## Computed mean nearest-neighbour distance, formation energy and density for crystals that contain chromium

Using SevenNet, SevenNet-l3i5 calculations were carried out for 9 crystals that contain chromium. The table holds their calculated mean nearest-neighbour distance, formation energy and density.

```
crystal    structure  mean nearest-neighbour distance (Å)  formation energy (eV/atom)  density (g/cm³)
TiTa2CrW2       C2/m                                2.709                     -0.1060           14.009
CrNiTe2         Imm2                                2.680                     -0.1416            7.535
Cr2GeC      P6_3/mmc                                2.140                     -0.1641            6.957
Cr6RhRuN2     P4/mmm                                2.058                     -0.3057            8.121
CrMo7N8         P3m1                                2.129                     -0.4312            8.648
CrN           P6_3mc                                1.998                     -0.5797            6.875
ThCr2B6         Immm                                1.967                     -0.6274            7.795
ZrCrN2Cl        F222                                2.047                     -0.6959            4.536
TiCrN2        P4/mmm                                2.090                     -1.0899            5.721
```

The highest formation energy in the table belonged to TiTa2CrW2 (-0.1060 eV/atom), the lowest to TiCrN2 (-1.0899 eV/atom). Where the formation energy was higher, the mean nearest-neighbour distance was usually larger too. An exception appeared between CrN and TiCrN2. The formation energy was -0.5797 eV/atom for CrN and -1.0899 eV/atom for TiCrN2, but the mean nearest-neighbour distance was 1.998 Å and 2.090 Å, so the mean nearest-neighbour distance of CrN was smaller. The 5 crystals that contain nitrogen had a mean formation energy of -0.6205 eV/atom. The others had a mean of -0.2598 eV/atom.